**Computed estimated Vickers hardness and band gap of crystals that contain gallium**

This data set holds 6 crystals that contain gallium with their estimated Vickers hardness and band gap, all calculated with PBEsol using the unnamed plane-wave code. Since the band gaps were calculated with PBEsol, they are usually smaller than measured ones.

```
crystal	structure	estimated Vickers hardness (GPa)	band gap (eV)
GaIn5As6	P31m	4.1	0.00
Ga2In3P5	Imm2	5.9	0.85
Al4GaB7N12	P3m1	25.4	2.74
Al2GaInSb4	P-4m2	4.1	0.46
GaIn2Sb2P	I-4m2	4.0	0.00
Ga3In2N5	I-4m2	11.8	0.50
```

Where the band gap was larger, the estimated Vickers hardness was mostly higher too. An example that did not follow was Ga2In3P5 against Ga3In2N5. The band gap was 0.85 eV for Ga2In3P5 and 0.50 eV for Ga3In2N5, yet the estimated Vickers hardness of Ga2In3P5 (5.9 GPa) was lower than that of Ga3In2N5 (11.8 GPa).